This table covers 18 films with (010) faces. For each crystal it gives the density of states near the Fermi level and mean nearest-neighbour distance. The values come from calculations with r2SCAN, run in VASP.

```
crystal        crystal structure    film  DOS within 0.2 eV of the Fermi level (states/eV per atom)  mean nearest-neighbour distance (Å)
RuWO4(010)                  Cmmm  10.3 Å                                                       0.40                               1.9435
Ta3CN2(010)                 Amm2   9.0 Å                                                       0.46                               2.0374
ZrTiN2(010)                 C2/m   4.7 Å                                                       0.55                               2.0925
Ta3NbC4(010)                C2/m   6.3 Å                                                       0.37                               2.1128
ZrHfN2(010)                 C2/m   6.3 Å                                                       0.51                               2.1292
HfTiC(010)                  Cmmm  11.5 Å                                                       0.62                               2.1685
CoPtSi2(010)              Pmc2_1  17.7 Å                                                       0.27                               2.2803
MoAsP(010)                Cmc2_1  11.5 Å                                                       0.29                               2.3711
Pd2SiGe(010)              Pmc2_1   6.2 Å                                                       0.43                               2.4331
TaNbP2(010)                 Pmm2  11.6 Å                                                       0.42                               2.4766
GaNiIrBi(010)             Pmn2_1  10.5 Å                                                       0.60                               2.4915
MoSiGe(010)                 Fdd2   4.4 Å                                                       0.71                               2.5051
Mo2Si3Ge(010)               Amm2   6.8 Å                                                       0.61                               2.5550
TiSiGe(010)                 Fdd2   6.5 Å                                                       0.94                               2.5953
Ti2SiGe(010)                C2/m   9.1 Å                                                       0.82                               2.6119
WMo(010)                    Cmme   6.7 Å                                                       0.85                               2.6770
NbWMo(010)                  Fmm2   6.8 Å                                                       1.00                               2.7247
LaAu(010)                   Cmcm  11.4 Å                                                       0.95                               3.1341
```

LaAu(010) has the largest mean nearest-neighbour distance in the table, at 3.1341 Å. RuWO4(010) has the smallest, at 1.9435 Å. Where the density of states near the Fermi level is higher, the mean nearest-neighbour distance is usually larger too. Ta3CN2(010) and CoPtSi2(010) form an exception. Ta3CN2(010) has the higher density of states near the Fermi level of the two, with 0.46 states/eV per atom against 0.27 states/eV per atom. Its mean nearest-neighbour distance, however, is smaller, with 2.0374 Å against 2.2803 Å. Another counterexample involves ZrTiN2(010) and MoAsP(010). Of the two, ZrTiN2(010) has the higher density of states near the Fermi level: 0.55 states/eV per atom, while MoAsP(010) has 0.29 states/eV per atom. Still, ZrTiN2(010) has a mean nearest-neighbour distance of 2.0925 Å, which is smaller than the 2.3711 Å of MoAsP(010). TiSiGe(010) has a density of states near the Fermi level of 0.94 states/eV per atom, close to the 0.95 states/eV per atom of LaAu(010). Its mean nearest-neighbour distance of 2.5953 Å is clearly apart from the 3.1341 Å of LaAu(010).